# Films that contain gallium: ionisation energy, band gap and electron affinity

Below are HSE06+D3(BJ) results for 7 films that contain gallium. The calculations were run in VASP and give the ionisation energy, band gap and electron affinity of each crystal. Before these calculations, all structures had been relaxed with r2SCAN.

```
crystal            crystal structure    film  ionisation energy (eV)  band gap (eV)  electron affinity (eV)
InGaZnO4(11-20)                  R3m   8.3 Å                     7.1           2.97                   4.158
Al2GaIn2P5(11-20)                R3m   6.0 Å                     5.9           1.31                   4.613
Ga2InSbAs2(11-20)               P3m1   4.3 Å                     5.5           2.07                   3.452
Ga3In2As4P(11-20)                R3m   6.1 Å                     5.4           1.00                   4.447
Ga4Sb3As(010)                     Cm  10.6 Å                     5.0           1.13                   3.867
GaIn2Sb2As(010)                 Imm2   6.6 Å                     5.0           0.58                   4.391
GaIn2SbAs2(010)                 Imm2   6.4 Å                     4.9           0.78                   4.080
```

The band gap of InGaZnO4(11-20) is the largest in this set, at 2.97 eV. At the other end, GaIn2Sb2As(010) has a band gap of 0.58 eV. There is a tendency for ionisation energy and band gap to move in the same direction. Crystals with a higher ionisation energy mostly show a larger band gap. Compare Al2GaIn2P5(11-20) with Ga2InSbAs2(11-20). The ionisation energy is 5.9 eV for Al2GaIn2P5(11-20) and 5.5 eV for Ga2InSbAs2(11-20). The band gap, however, is 1.31 eV for Al2GaIn2P5(11-20) and 2.07 eV for Ga2InSbAs2(11-20), so that of Al2GaIn2P5(11-20) is smaller.